### Calculated lattice parameter b and band gap for crystals of space group Imma

The table lists the lattice parameter b and band gap of 6 crystals of space group Imma, all calculated with LDA in GPAW.

| crystal | b (Å) | band gap (eV) |
|---|---|---|
| ScAlMgO4 | 6.00 | 4.264 |
| ScZnAlO4 | 5.97 | 3.597 |
| K2Li2SeS | 6.08 | 2.929 |
| K2Li2TeS | 6.41 | 2.693 |
| AlPtPb | 6.09 | 0.000 |
| MgZnCu | 4.97 | 0.000 |

Knowing the lattice parameter b of a crystal here says little about its band gap. No crystal in the table exceeds the lattice parameter b of K2Li2TeS, and none falls below that of MgZnCu.

Band gaps calculated with LDA are usually smaller than measured ones.